This table holds calculated values for 10 crystals of space group P-6m2. It gives their mean nearest-neighbour distance and density. PET-OMat-S in UPET was used. The column for mean atomic mass follows directly from each formula.

| crystal | mean nearest-neighbour distance (Å) | mean atomic mass (u) | density (g/cm³) |
|---|---|---|---|
| Li6SbN | 2.254 | 22 | 2.52 |
| Nb4VN5 | 2.204 | 49 | 7.68 |
| ZrWB4 | 1.980 | 53 | 8.72 |
| Co2Ni2SiGe | 2.334 | 56 | 8.26 |
| MgMn6Ge5Sn | 2.555 | 64 | 7.21 |
| NbMoAs2 | 2.618 | 85 | 8.25 |
| Rb4CuSbBr3 | 3.301 | 85 | 2.97 |
| Ba2Cu2SbP | 2.836 | 92 | 5.74 |
| VCo2Ir2Ge | 2.457 | 104 | 12.90 |
| LuAuSi | 2.668 | 133 | 11.52 |

The mean nearest-neighbour distance is largest for Rb4CuSbBr3 (3.301 Å) and smallest for ZrWB4 (1.980 Å). The mean nearest-neighbour distance and the mean atomic mass tend to rise together. A larger mean nearest-neighbour distance mostly goes with a higher mean atomic mass. Compare Rb4CuSbBr3 and VCo2Ir2Ge. Rb4CuSbBr3 has a larger mean nearest-neighbour distance, 3.301 Å against 2.457 Å. Yet its mean atomic mass is lower, 85 u against 104 u. Compare also Li6SbN with ZrWB4. Li6SbN has the larger mean nearest-neighbour distance of the two (2.254 Å and 1.980 Å). Even so, the mean atomic mass of Li6SbN is lower: 22 u, against 53 u for ZrWB4. NbMoAs2 and LuAuSi have nearly the same mean nearest-neighbour distance, 2.618 Å and 2.668 Å. Their mean atomic mass differs clearly: 85 u against 133 u.

Not every crystal in this list may be possible to make. The calculations do not decide this. Some exist only on paper.